**Results for crystals of space group P-4m2: elastic constant C44, mean nearest-neighbour distance, elastic constant C33 and Debye temperature**

Here we turn to 15 crystals of space group P-4m2. Their elastic constant C44, mean nearest-neighbour distance, elastic constant C33 and Debye temperature, as listed in the table, come from calculations with PET-MAD-S 1.6 performed in UPET 0.3.1.

```
crystal,C44 (GPa),mean nearest-neighbour distance (Å),C33 (GPa),elastic Debye temperature (K)
AlInBi2,28.4,2.8079,57.86,180.9
AlIn5As6,36.2,2.5993,80.85,246.9
In2AsP,37.0,2.5921,81.99,253.2
NaCuSnN2,14.1,2.2337,91.79,297.7
Ga3AlAs4,52.0,2.4553,101.11,334.8
Ga2AsP,57.8,2.3955,110.57,363.9
Al2AsP,57.2,2.4038,111.88,447.7
Si3Sn,52.1,2.4395,114.25,393.3
Al4AsP3,60.0,2.3867,117.02,491.1
BeHgS2,40.5,2.2536,118.05,293.9
ScAlP2,12.0,2.4382,118.54,315.5
ScInN2,70.8,2.1249,168.27,417.6
Ge3C,78.0,2.1589,180.65,423.5
HfSnC2,63.1,2.1802,185.89,338.8
InAlN2,126.1,1.9749,247.40,572.7
```

Within this set, InAlN2 shows the highest Debye temperature and AlInBi2 the lowest. The table shows a general tendency for the Debye temperature to rise with the elastic constant C44, even if individual crystals depart from it. The tendency is not without exceptions. Thus AlIn5As6 has a higher elastic constant C44 than ScAlP2 (36.2 GPa against 12.0 GPa), yet its Debye temperature is lower: 246.9 K compared with 315.5 K. Another departure concerns HfSnC2, whose elastic constant C44 of 63.1 GPa is higher than the 57.2 GPa of Al2AsP. Even so, the Debye temperature of HfSnC2 (338.8 K) is lower than that of Al2AsP (447.7 K). Splitting the table, one finds a mean Debye temperature of 429.3 K among the 3 crystals that contain nitrogen and of 340.3 K among the others.